Point defects in crystals that contain carbon and their outward shift of the neighbours, maximum shift of a host atom and defect formation energy

We calculated the outward shift of the neighbours, maximum shift of a host atom and defect formation energy of 10 point defects in crystals that contain carbon. The method was SevenNet-l3i5. The calculations ran in SevenNet 0.13.0.

| crystal | crystal structure | defect | mean outward shift of neighbours (Å) | max. shift of a host atom (Å) | defect formation energy (eV) |
|---|---|---|---|---|---|
| GaMo2C | P6_3/mmc | Ga-on-Mo antisite, cell of 32 atoms | 0.0 | 0.055 | 1.37 |
| RuC2 | Pmmn | Ru vacancy, cell of 23 atoms | 0.1 | 0.111 | 0.85 |
| Si3GeSnC3 | P3m1 | C vacancy (next to 1 Si), cell of 31 atoms | 0.0 | 0.172 | -0.22 |
| Ta2VC3 | P-3m1 | C vacancy (next to 3 Ta and 3 V), cell of 23 atoms | 0.1 | 0.129 | 0.41 |
| C | diamond | C vacancy, cell of 53 atoms | 0.2 | 0.190 | 5.46 |
| SiC | I4/mmm | C vacancy, +2% biaxial strain in the (001) plane, cell of 31 atoms | 0.2 | 0.191 | 0.52 |
| Zr2HfCN2 | P3m1 | Hf vacancy, cell of 23 atoms | 0.1 | 0.125 | 5.32 |
| Si2C3 | R3m | C vacancy (site 1 of 6), cell of 39 atoms | -0.1 | 0.103 | 2.67 |
| ZrAlWC | P-6m2 | C vacancy, cell of 31 atoms | 0.0 | 0.053 | 1.31 |
| CaSc2CO2 | I4/mmm | C vacancy, cell of 29 atoms | 0.1 | 0.187 | 1.49 |

The defect formation energy ranges from -0.22 eV for the C vacancy in Si3GeSnC3 to 5.46 eV for the C vacancy in C. The outward shift of the neighbours does not tell us much about the defect formation energy here. All defects here carry no charge. The atoms that are added or removed are exchanged with the pure elements.